### Table of volume per atom and density for crystals that contain bismuth

Scope: 14 crystals that contain bismuth. Quantities: volume per atom and density. Method: r2SCAN, run in VASP. The mean atomic mass is not a calculated result. It follows from the chemical formula.

| crystal | structure | volume per atom (Å³) | density (g/cm³) | mean atomic mass (u) |
|---|---|---|---|---|
| Cs2NaBiI6 | I4/mmm | 47.32 | 4.42 | 125.9 |
| Ge2Bi2Te4S | Cm | 32.97 | 6.19 | 122.9 |
| Sn2BiSb3Te8 | Pm | 32.96 | 6.59 | 130.9 |
| Ba6BiAsN2 | Fm-3m | 32.92 | 5.73 | 113.6 |
| AlGaBi2 | R3m | 32.13 | 6.65 | 128.7 |
| Cd3BiAs2P | P-6m2 | 30.42 | 5.67 | 103.9 |
| BiSe | rock salt | 28.67 | 8.34 | 144.0 |
| LaY2BiSe4 | P4/mmm | 26.73 | 6.53 | 105.2 |
| Zn6Bi3As | R-3m | 25.24 | 7.20 | 109.4 |
| HfZnBi | Pmmn | 24.51 | 10.23 | 151.0 |
| TiPbBi2O6 | R3 | 14.94 | 8.55 | 76.9 |
| BaNaZrBiO6 | P4_2/mmc | 14.50 | 6.37 | 55.7 |
| BiO2 | fluorite | 13.55 | 9.84 | 80.3 |
| TiAlBi2O6 | P4/mmm | 11.51 | 8.50 | 58.9 |

As a rule, the volume per atom is smaller for the crystals whose density is higher. One exception is BiSe against BaNaZrBiO6: BiSe has the higher density (8.34 g/cm³ against 6.37 g/cm³), yet its volume per atom is larger (28.67 Å³ against 14.50 Å³). The larger volume per atom of BiSe would lower its density. Its mean atomic mass of 144.0 u, against 55.7 u for BaNaZrBiO6, raises it by more. Density being mean atomic mass divided by volume per atom, BiSe ends up the denser crystal. With a density of 8.34 g/cm³ for BiSe and 8.50 g/cm³ for TiAlBi2O6, the two are almost equal in density. Their volume per atom, at 28.67 Å³ and 11.51 Å³, is not.